**Crystals of space group Im-3m and their mean nearest-neighbour distance and density**

Here we collect 14 crystals of space group Im-3m. For each one the table gives the mean nearest-neighbour distance and density, calculated with r2SCAN using GPAW.

```
crystal,mean nearest-neighbour distance (Å),density (g/cm³)
NaLi7,3.11,0.6
Na5Li3,3.45,0.9
Cs4SnPb3Br12,3.19,4.5
Cs4GePb3Br12,3.12,4.6
TeSe3,2.91,6.1
Te3Se,3.09,6.5
CsK3Au4,3.49,6.6
Sc4Cu3Au,2.85,6.6
AgSe3,2.77,6.8
Ga7Pd3,2.58,7.9
Ir3Ge7,2.54,11.0
Hg4Pt,2.73,13.2
Ga4NiIr3,2.60,14.0
Ga4CoIr3,2.60,14.0
```

The mean nearest-neighbour distance of Ga7Pd3 (2.58 Å) is very close to that of Ga4CoIr3 (2.60 Å). Their density, 7.9 g/cm³ and 14.0 g/cm³, is clearly different. If you compare pairs of crystals, the one with the larger mean nearest-neighbour distance mostly has the lower density.

Compare CsK3Au4 with NaLi7: CsK3Au4 has a larger mean nearest-neighbour distance (3.49 Å versus 3.11 Å), and still its density of 6.6 g/cm³ is higher than the 0.6 g/cm³ of NaLi7. We see the same kind of exception with Ga4NiIr3 and Ir3Ge7. With 2.60 Å, Ga4NiIr3 has a larger mean nearest-neighbour distance than Ir3Ge7 at 2.54 Å, but Ga4NiIr3 has a density of 14.0 g/cm³, which is higher than the 11.0 g/cm³ found for Ir3Ge7. Taking only the 3 crystals that contain iridium, the mean density comes to 13.0 g/cm³. The rest of the table gives 5.8 g/cm³.